**Formation energy and band gap of crystals of space group Cm that contain sulfur**

GPAW 26.7.0 was used with r2SCAN+D3(BJ) to calculate formation energy and band gap. The calculations cover 17 crystals of space group Cm that contain sulfur. The table below gives the results. The mean atomic mass is fixed by the composition. The calculations play no part in it.

| crystal | formation energy (eV/atom) | band gap (eV) | mean atomic mass (u) |
|---|---|---|---|
| Bi3SbSe4S2 | -0.4106 | 0.53 | 112.87 |
| Ga6Te4SeS | -0.5094 | 1.27 | 86.65 |
| W2SnSe2S4 | -0.5429 | 0.49 | 85.84 |
| Ga6Te2Se3S | -0.6021 | 1.23 | 78.54 |
| In6Se5S | -0.6838 | 0.89 | 92.99 |
| In4Se3S | -0.6906 | 0.92 | 91.03 |
| In3Se2S | -0.6979 | 0.96 | 89.08 |
| In8Se5S3 | -0.7022 | 1.02 | 88.10 |
| W3TeSe2S3 | -0.7062 | 0.89 | 103.69 |
| Ga8Se5S3 | -0.7369 | 1.69 | 65.55 |
| W2MoSe3S3 | -0.8424 | 1.10 | 88.52 |
| W5Se4S6 | -0.8551 | 1.13 | 95.16 |
| Al8Se5S3 | -0.9021 | 1.57 | 44.18 |
| ReWMo2S8 | -0.9043 | 0.00 | 68.20 |
| Hf2Sn2Se5S3 | -1.0877 | 0.98 | 90.45 |
| TiWS4 | -1.1499 | 0.00 | 59.99 |
| NbMoS4 | -1.1770 | 0.00 | 52.85 |

No clear tendency links the band gap to the formation energy in these data. Going down the group in the series Al8Se5S3 1.57 eV, Ga8Se5S3 1.69 eV, In8Se5S3 1.02 eV, the band gap goes up at some steps and down at others. The mean band gap is 1.05 eV for the 14 crystals that contain selenium and 0.00 eV for all others.